### Table of volume per atom, density and density of states near the Fermi level for crystals of space group P4/nmm

The table lists the calculated volume per atom, density and density of states near the Fermi level of 10 crystals of space group P4/nmm, obtained with rev-vdW-DF2 in CP2K 2026.2. Unlike the other quantities, the mean atomic mass is taken from the formula rather than calculated.

```
crystal,volume per atom (Å³),density (g/cm³),mean atomic mass (u),DOS within 0.2 eV of the Fermi level (states/eV per atom)
TaAg,17.880,13.41,144.4,0.8
ZrS,17.870,5.73,61.6,0.7
TiCu,14.266,6.48,55.7,0.6
TiAg,16.960,7.62,77.9,0.6
TiAu,16.802,12.10,122.4,0.5
LiCdBi,24.161,7.52,109.4,0.4
NbGeSb,19.835,8.02,95.8,0.3
TaSiAs,16.326,9.63,94.7,0.3
LiMgBi,23.727,5.60,80.1,0.2
ZrSiTe,22.396,6.10,82.3,0.2
```

TaAg has the highest density in the table, at 13.41 g/cm³, and LiMgBi the lowest, at 5.60 g/cm³. A higher mean atomic mass tends to go with a higher density. The tendency does not hold for LiMgBi and TiCu: the mean atomic mass of LiMgBi is higher (80.1 u against 55.7 u), while its density is lower (5.60 g/cm³ against 6.48 g/cm³). More room per atom, 23.727 Å³ in LiMgBi against 14.266 Å³ in TiCu, accounts for the lower density of LiMgBi, despite its heavier atoms. The density increases steadily down the group: TiCu 6.48 g/cm³, TiAg 7.62 g/cm³, TiAu 12.10 g/cm³.